# Formation energy, longitudinal speed of sound and elastic constant C44 of crystals that contain copper

The table below lists formation energy, longitudinal speed of sound and elastic constant C44 for 10 crystals that contain copper, all calculated with PET-OMAD-S in UPET.

```
crystal        structure  formation energy (eV/atom)  longitudinal speed of sound (km/s)  C44 (GPa)
CuRu             WC type                       0.317                                 5.5         73
Ga3Cu2             P-3m1                      −0.060                                 3.6         13
ScCuSn      half-Heusler                      −0.609                                 4.9         55
CuAuSb2            P-3m1                      −0.035                                 3.5         25
GaInCu2S4          I-42m                      −0.561                                 4.9         39
CuAg3Ru4            R-3m                       0.523                                 5.1         66
ZrAlCu2          Heusler                      −0.375                                 5.1         52
LiCu2          CdI2 type                       0.017                                 4.5         23
LiCu2AgTe2         P-3m1                      −0.160                                 3.2         10
CuI             wurtzite                      −0.247                                 3.4         13
```

Of all entries, CuRu shows the highest longitudinal speed of sound, 5.5 km/s, and LiCu2AgTe2 the lowest, 3.2 km/s. Crystals with a higher elastic constant C44 mostly have a higher longitudinal speed of sound as well, though not in every case. Against the tendency, ScCuSn and ZrAlCu2 stand the other way round in longitudinal speed of sound: ScCuSn has the higher elastic constant C44 (55 GPa vs. 52 GPa), but a longitudinal speed of sound of 4.9 km/s, which is lower than 5.1 km/s.